Values of formation energy and minimum direct gap for 14 crystals of space group P3 are given below. They were calculated with GPAW at the PBEsol level. Mean atomic mass comes from the chemical formula, not from the calculations.

| crystal | mean atomic mass (u) | formation energy (eV/atom) | minimum direct gap (eV) |
|---|---|---|---|
| CsRbSn2Pb2O7 | 75.6 | -1.458 | 2.876 |
| HfTiSi2O8 | 34.2 | -2.926 | 4.330 |
| HfSi2GeO8 | 36.3 | -2.551 | 4.428 |
| WSiGe2O8 | 40.4 | -1.870 | 3.032 |
| ZrSiGe2O8 | 32.7 | -2.256 | 4.381 |
| GeSn3O8 | 46.4 | -1.377 | 2.252 |
| ZrSi3O8 | 25.3 | -2.860 | 5.175 |
| TiSi3O8 | 21.7 | -2.809 | 4.418 |
| Si3SnO8 | 27.6 | -2.394 | 3.459 |
| Na6S5O | 26.2 | -0.894 | 1.198 |
| HfSi2CO8 | 31.2 | -2.309 | 4.871 |
| SiGe2SnO8 | 35.0 | -1.795 | 2.950 |
| HfSiGe2O8 | 40.0 | -2.245 | 4.307 |
| Hf3GeO8 | 61.3 | -2.764 | 4.651 |

A larger minimum direct gap tends to go with a lower formation energy. This is a tendency, not a strict rule. An exception: HfSi2CO8 has a larger minimum direct gap than HfTiSi2O8 (4.871 eV against 4.330 eV), yet its formation energy of -2.309 eV/atom is higher than the -2.926 eV/atom of HfTiSi2O8. Mean minimum direct gap: 4.135 eV for the 10 crystals that contain silicon, 2.744 eV for the rest. The minimum direct gap ranges from 1.198 eV for Na6S5O to 5.175 eV for ZrSi3O8.